## Computed densities of states near the Fermi level across crystals of two elements

Calculated densities of states near the Fermi level are given for 9 crystals of two elements, using LDA as implemented in FLEUR MaX-R8.1. Before the present calculations, each structure was relaxed with r2SCAN. The formula alone determines the mean atomic mass listed in the table.

| crystal | structure | DOS within 0.2 eV of the Fermi level (states/eV per atom) | mean atomic mass (u) |
|---|---|---|---|
| Al5Ag | C2/m | 0.39 | 40.46 |
| MoS2 | rutile | 0.64 | 53.36 |
| PtSi | Pnma | 0.24 | 111.58 |
| IrO2 | rutile | 0.49 | 74.74 |
| Ta3Sb2 | R-3m | 0.61 | 157.27 |
| YGa2 | P6/mmm | 0.40 | 76.12 |
| PdSn | NiAs type | 0.50 | 112.56 |
| BaSr4 | R-3m | 1.39 | 97.56 |
| Ni3Mo | Pmmn | 0.79 | 68.01 |

Across these crystals, density of states near the Fermi level does not follow mean atomic mass in any evident way. With 1.39 states/eV per atom, the density of states near the Fermi level of BaSr4 is the highest in the set. At the other end, PtSi has 0.24 states/eV per atom.